Results for maximum atomic spin moment and density of states near the Fermi level of point defects in crystals that contain cobalt

The following table gives the calculated maximum atomic spin moment and density of states near the Fermi level of 7 point defects in crystals that contain cobalt. The calculations were carried out with HSE06 in the unnamed code. All calculations were performed on structures that had been relaxed with PBEsol beforehand.

\begin{tabular}{lrrrr}
\hline
crystal & crystal structure & defect & max. spin moment of an atom (μB) & DOS within 0.4 eV of the Fermi level (states/eV per atom) \\
\hline
TaAlCo2 & Heusler & Pb-doped, cell of 32 atoms & 1.401 & 0.1 \\
CoSi & CsCl type & Ga-doped, cell of 32 atoms & 1.084 & 0.1 \\
Co3Rh & Cu3Au type & Au-doped, cell of 32 atoms & 2.175 & 0.4 \\
In2CoAu2 & P3m1 & far pair of Cu dopants, cell of 30 atoms & 2.014 & 0.2 \\
NbAlCo2 & Heusler & Nb-on-Co antisite, cell of 32 atoms & 1.430 & 0.2 \\
Co & fcc & Pb-doped, cell of 27 atoms & 1.978 & 0.4 \\
TaCo2 & cubic Laves & V-doped, cell of 24 atoms & 2.167 & 0.7 \\
\hline
\end{tabular}

The maximum atomic spin moment and the density of states near the Fermi level are broadly related in the same sense, a larger maximum atomic spin moment usually going with a higher density of states near the Fermi level. An exception is provided by Au-doped Co3Rh and V-doped TaCo2. The maximum atomic spin moment is larger for Au-doped Co3Rh, at 2.175 μB compared with 2.167 μB, yet the density of states near the Fermi level of Au-doped Co3Rh is lower, at 0.4 states/eV per atom compared with 0.7 states/eV per atom. The comparison of Au-doped Co3Rh with V-doped TaCo2 is instructive. With a maximum atomic spin moment of 2.175 μB and 2.167 μB, respectively, the two are almost alike in this respect, but their densities of states near the Fermi level of 0.4 states/eV per atom and 0.7 states/eV per atom are clearly distinct. Of all entries, the maximum atomic spin moment of Au-doped Co3Rh is the largest, with 2.175 μB. The maximum atomic spin moment of Ga-doped CoSi is the smallest, with 1.084 μB.